What follows is a table of 6 point defects in crystals that contain tin together with their distance to the site's neighbours and density of states near the Fermi level, each value calculated with TPSS in VASP.

```
crystal     crystal structure                      defect  mean distance to neighbours (Å)  DOS within 0.4 eV of the Fermi level (states/eV per atom)
NiSnSb2                   R3m  Fe-doped, cell of 28 atoms                            2.462                                                        0.6
SnSb                rock salt  Bi-doped, cell of 32 atoms                            3.134                                                        0.5
CuAg4AuSn4                 Pm                    12.5% Pb                            3.025                                                        0.3
AgAuPd2Sn2              P-3m1  Hg-doped, cell of 36 atoms                            3.035                                                        0.3
Ag3Sn                    Pmmn                    16.7% Zn                            2.960                                                        0.3
Cu3Ag3Sn2                  Pm                    16.7% Cd                            2.960                                                        0.2
```

In this table, density of states near the Fermi level and distance to the site's neighbours show no clear relation to each other.